# Crystals of two elements: density of states near the Fermi level and Fermi velocity

Calculations with WC+SOC, performed in FLEUR MaX-R8.1, provide the density of states near the Fermi level and Fermi velocity of the 8 crystals of two elements gathered in the following table. The structures used here had previously been relaxed with r2SCAN. Note that the mean atomic mass is determined by the composition, not by the calculations.

| crystal | mean atomic mass (u) | DOS within 0.2 eV of the Fermi level (states/eV per atom) | mean Fermi velocity (×10⁵ m/s) |
|---|---|---|---|
| WC (WC type) | 97.9 | 0.2 | 4.8 |
| NbP (WC type) | 61.9 | 0.3 | 3.0 |
| NiRu (P4/mmm) | 79.9 | 1.4 | 3.6 |
| InAu3 (Cu3Au type) | 176.4 | 0.3 | 11.4 |
| CuAg2 (I4/mmm) | 93.1 | 0.3 | 10.4 |
| CuPt2 (I4/mmm) | 151.2 | 1.0 | 3.5 |
| AuSn (NiAs type) | 157.8 | 0.3 | 11.1 |
| CdO (rock salt) | 64.2 | 0.2 | 2.3 |

A higher Fermi velocity generally goes along with a higher mean atomic mass in this set. Among the departures from this tendency is CuAg2. Its Fermi velocity of 10.4 ×10⁵ m/s exceeds the 3.5 ×10⁵ m/s of CuPt2, whereas its mean atomic mass (93.1 u) is lower than the 151.2 u found for CuPt2. In terms of Fermi velocity, the table spans from CdO, at 2.3 ×10⁵ m/s, up to InAu3, at 11.4 ×10⁵ m/s.